### Table of substitution energy and density of states near the Fermi level: gallium-doped crystals

Below are 14 gallium-doped crystals. Their substitution energy and density of states near the Fermi level come from PBEsol calculations run in the unnamed plane-wave code.

```
crystal      crystal structure                      defect  substitution energy (eV)  DOS within 0.4 eV of the Fermi level (states/eV per atom)
CuSn2Sb3                    Cc  Ga-doped, cell of 36 atoms                     −0.29                                                       0.19
AlPt3                   P4/mbm  Ga-doped, cell of 32 atoms                      0.97                                                       0.53
TiSiGe                    F222  Ga-doped, cell of 36 atoms                      0.41                                                       0.39
In2CoAu2                  P3m1  Ga-doped, cell of 30 atoms                      0.23                                                       0.74
NiPt3Si3Ge                  Pm  Ga-doped, cell of 32 atoms                     −0.19                                                       0.26
Si2GeSnC2                I-4m2  Ga-doped, cell of 30 atoms                      0.17                                                       0.22
SiSn2Pb                 P2_1/m  Ga-doped, cell of 32 atoms                     −0.47                                                       0.20
Ni6Pt2Si3Ge                 Pm  Ga-doped, cell of 24 atoms                      0.18                                                       0.38
Ni3IrSi4                    Pm  Ga-doped, cell of 32 atoms                      0.45                                                       0.29
MnAl12                    Im-3  Ga-doped, cell of 26 atoms                      0.01                                                       0.31
CdO                  rock salt  Ga-doped, cell of 32 atoms                     −1.39                                                       0.04
TiV3Al2C2                 P3m1  Ga-doped, cell of 32 atoms                     −0.09                                                       0.50
La4InTe3                I4/mmm  Ga-doped, cell of 32 atoms                     −0.21                                                       0.52
CaCuO2                  P4/mmm  Ga-doped, cell of 32 atoms                     −1.77                                                       0.15
```

Crystals with a higher density of states near the Fermi level mostly have a higher substitution energy as well, though not in every case. One case against the tendency: Ga-doped La4InTe3 has a density of states near the Fermi level of 0.52 states/eV per atom and Ga-doped Ni3IrSi4 one of 0.29 states/eV per atom, but the substitution energy of Ga-doped La4InTe3 (−0.21 eV) is lower than that of Ga-doped Ni3IrSi4 (0.45 eV). The density of states near the Fermi level is almost equal for Ga-doped AlPt3 (0.53 states/eV per atom) and Ga-doped La4InTe3 (0.52 states/eV per atom), but the substitution energy is 0.97 eV for the first and −0.21 eV for the second. The defects are neutral, and their energies are for atoms exchanged with the pure elements.